This table gives the mean nearest-neighbour distance and work function of 14 films that contain aluminium as calculated with PBEsol in GPAW 26.7.0.

```
crystal           crystal structure                     film  mean nearest-neighbour distance (Å)  work function (eV)
NbAl6W(010)                    C2/m                    7.7 Å                               2.6452               4.493
AlIr(110)                         –  11 Å, Al at the surface                               2.5422               5.141
AlIn2Ag2(0001)                    –  12 Å, Al at the surface                               2.7937               4.366
Al2Pt(111)             antifluorite                    6.8 Å                               2.4979               4.146
MgAl2Cu(010)                   Cmcm                   13.8 Å                               2.5256               3.725
BaAl4(100)                   I4/mmm                   18.1 Å                               2.8284               3.492
AlGa3(0001)                       –  12 Å, Al at the surface                               2.6225               4.394
MnAlGe(100)                  P4/nmm                    7.7 Å                               2.4775               4.630
Al2Ga(100)                     C2/m                   14.1 Å                               2.8300               4.179
Al2CoCu(100)                 Pmn2_1                    4.1 Å                               2.3913               4.632
Ti2AlSi3(010)                  Amm2                    7.2 Å                               2.5353               4.282
Zn2Al10Cd3(100)                   –   7 Å, Zn at the surface                               2.7292               4.234
Li3Al2(10-11)                  R-3m                   11.1 Å                               2.7257               3.277
Zr2Al3B10(11-20)                  –   8 Å, Zr at the surface                               1.9101               3.868
```

Sorting by mean nearest-neighbour distance does not put the work function values into any recognisable order. In the work function column, the top value is found for AlIr(110) and the bottom value for Li3Al2(10-11), 5.141 eV and 3.277 eV respectively.